# Calculated mean nearest-neighbour distance, density and formation energy of crystals of four elements

Using SIESTA 5.4.2 with PBE, I obtained mean nearest-neighbour distance, density and formation energy for 10 crystals of four elements. These are listed in the table. The mean atomic mass is not a result of the calculations. It follows directly from the formula.

```
crystal	mean nearest-neighbour distance (Å)	mean atomic mass (u)	density (g/cm³)	formation energy (eV/atom)
BaMgFeH6 (F-43m)	1.8268	24.84	3.77	-0.3393
Al4AsPN2 (Amm2)	2.0892	30.23	3.20	-0.7393
Al2SnPbO6 (Pmm2)	1.9695	47.59	4.24	-1.4965
BaSrZr2O6 (P4/mmm)	2.2749	50.34	5.62	-3.4033
HfSi2SnS8 (Pmmm)	2.3886	50.82	4.01	-0.6083
Sr2CaTa3O9 (Cmmm)	2.1885	60.14	7.53	-2.9530
Co2PdPbO4 (P2/m)	2.0067	61.94	8.60	-0.8529
Ba2Mg3Hf2Co2 (P2/m)	2.8165	91.38	6.08	0.1356
Ta2WMoP4 (Pm)	2.4786	95.70	10.25	-0.6564
In5Sb2As2P (R3m)	2.7015	99.84	5.19	-0.1603
```

Crystals with a larger mean nearest-neighbour distance mostly have a higher mean atomic mass as well. This does not hold for BaSrZr2O6 and Co2PdPbO4. Although BaSrZr2O6 has the larger mean nearest-neighbour distance (2.2749 Å against 2.0067 Å), its mean atomic mass of 50.34 u is lower than that of Co2PdPbO4, 61.94 u. The largest mean nearest-neighbour distance in the table belongs to Ba2Mg3Hf2Co2 (2.8165 Å), the smallest to BaMgFeH6 (1.8268 Å). I note that calculations like these cannot tell which of the crystals can be made. Some of them exist only on paper.